### Mean nearest-neighbour distance and density of crystals that contain cadmium

Each row is one of 12 crystals that contain cadmium. The mean nearest-neighbour distance and density come from calculations with PBEsol. The program was VASP 6.6.1.

```
crystal      structure  mean nearest-neighbour distance (Å)  density (g/cm³)
Cd3Hg4Se3S4        R3m                                 2.56             6.69
MgCd3O4          P-4m2                                 2.12             5.85
MgCd3Ag4         Im-3m                                 2.86             9.13
Mn2CdHgS4         P3m1                                 2.44             4.94
ZnCd5As2P2        Cmmm                                 2.52             6.02
Tl2CdTe4           I-4                                 2.84             7.00
CdAu3            Fm-3m                                 2.84            16.56
ZnCd3Se4          Cmmm                                 2.65             6.88
Y4Cd3Hg          Im-3m                                 3.19             7.44
Mg2Cd3Ag3        P-6m2                                 2.93             8.00
MgCd4O5            I-4                                 2.08             6.01
Ba4SrCdO6         Pmmm                                 2.57             6.28
```

Crystals with a higher density tend to have a larger mean nearest-neighbour distance as well. The rule is not strict. CdAu3 and Y4Cd3Hg break the pattern. With 16.56 g/cm³ against 7.44 g/cm³, CdAu3 has the higher density. Its mean nearest-neighbour distance of 2.84 Å is smaller than the 3.19 Å of Y4Cd3Hg. The same happens with MgCd4O5 and Mn2CdHgS4. Of the two, MgCd4O5 has the higher density: 6.01 g/cm³ as against 4.94 g/cm³. But the mean nearest-neighbour distance of MgCd4O5 is smaller than that of Mn2CdHgS4, at 2.08 Å as against 2.44 Å. Y4Cd3Hg has the largest mean nearest-neighbour distance in the table, at 3.19 Å. MgCd4O5 has the smallest mean nearest-neighbour distance, at 2.08 Å.

A calculation cannot show that a crystal can be made. Some of those listed exist only on paper.